## Films with (010) faces: density of states near the Fermi level and work function

For 11 films with (010) faces, density of states near the Fermi level and work function were calculated with LDA using GPAW. The results are listed below. Crystal structures were relaxed beforehand with PBE.

| crystal | crystal structure | film | DOS within 0.2 eV of the Fermi level (states/eV per atom) | work function (eV) |
|---|---|---|---|---|
| Sc2Pt3Si2(010) | Pbam | 13.1 Å | 0.4 | 3.92 |
| HfTiSi2(010) | – | 10 Å, Hf at the surface | 0.7 | 4.18 |
| In4Sn(010) | C2/m | 7.1 Å | 0.6 | 4.23 |
| MoSi2C3(010) | Imm2 | 4.8 Å | 0.2 | 5.62 |
| Li3Si2B3C13(010) | – | 12 Å, Si at the surface | 0.0 | 4.01 |
| AlMo3(010) | Immm | 4.4 Å | 1.2 | 4.96 |
| ScNbSi4(010) | Amm2 | 5.5 Å | 0.8 | 4.61 |
| TiPtSi2(010) | – | 13 Å, Pt at the surface | 0.5 | 4.98 |
| TiIrO4(010) | Cmmm | 6.5 Å | 0.6 | 6.52 |
| Ni2PdGe3(010) | – | 10 Å, Pd at the surface | 0.3 | 4.97 |
| Nb2Se3(010) | P2_1/m | 3.4 Å | 1.1 | 4.86 |

Knowing work function gives no clear indication of density of states near the Fermi level for these crystals. A similar work function does not mean a similar density of states near the Fermi level: AlMo3(010) and TiPtSi2(010) have 4.96 eV and 4.98 eV, but 1.2 states/eV per atom and 0.5 states/eV per atom. TiIrO4(010) has the largest work function, 6.52 eV, and Sc2Pt3Si2(010) the smallest, 3.92 eV.